The band gaps shown here for 11 crystals that contain indium come from HSE06 calculations run in VASP. For the structures, we relied on a prior relaxation with r2SCAN. No calculation is needed for the mean atomic mass, since the formula fixes it.

```
crystal,structure,mean atomic mass (u),band gap (eV)
NbInO4,P2/c,45,4.8
Y2AlInN4,P3m1,47,2.1
ScIn3O6,Pc,49,3.4
Sr2TaInO6,P4/mmm,57,1.9
YIn4N5,I4/m,62,1.4
In2AsN,P3m1,80,0.0
In2CdSnAs2P2,Fmm2,84,0.8
GaInSe2,I222,86,0.5
AlIn2SbAs2,I-4m2,88,0.8
Ga2In4Sb3As3,P3m1,99,0.0
In3Ru,P4_2/mnm,111,0.6
```

There is a general tendency here: the mean atomic mass is mostly lower where the band gap is larger. Not every pair fits. The band gap of AlIn2SbAs2 is larger than that of In2AsN (0.8 eV against 0.0 eV), and still the mean atomic mass of AlIn2SbAs2 is higher (88 u against 80 u). For the 3 crystals that contain oxygen, the mean band gap comes to 3.4 eV. The remaining crystals average 0.8 eV.